Point defects in crystals that contain copper: calculated change in volume per atom and substitution energy

The following table summarises the change in volume per atom and substitution energy of 6 point defects in crystals that contain copper, each calculated with PET-OMat-S as implemented in UPET 0.3.1.

```
crystal    crystal structure                                                                defect  change in volume (%)  substitution energy (eV)
Cu2AgPS4              Pmn2_1                                            Se-doped, cell of 32 atoms                   1.2                      0.30
CuInS2                 P-4m2                                            Zn-doped, cell of 32 atoms                   1.2                     -0.30
Cu2ZnSnS4              I-42m                                            Ca-doped, cell of 32 atoms                   2.9                     -1.75
Al3CoCu                 P3m1                                            Au-doped, cell of 30 atoms                   1.6                     -0.20
K5CuSb2                 R-3m  Ge-doped, +1.2% biaxial strain in the (0001) plane, cell of 32 atoms                  -0.2                      1.69
InCuO2                  R-3m                                            Ge-doped, cell of 28 atoms                  -3.0                      0.85
```

The change in volume per atom ranges from -3.0 % for Ge-doped InCuO2 to 2.9 % for Ca-doped Cu2ZnSnS4. Looking down the table, one sees that the change in volume per atom mostly runs opposite to the substitution energy: crystals with a higher substitution energy usually have a smaller change in volume per atom. A comparison of Au-doped Al3CoCu with Zn-doped CuInS2 runs against this tendency: Au-doped Al3CoCu has a higher substitution energy (-0.20 eV against -0.30 eV), and yet its change in volume per atom, 1.6 %, is larger than the 1.2 % of Zn-doped CuInS2. The mean change in volume per atom is 1.8 % for the 3 crystals that contain sulfur and -0.5 % for all other entries. The energies listed are for neutral defects, where atoms are exchanged with the pure elements.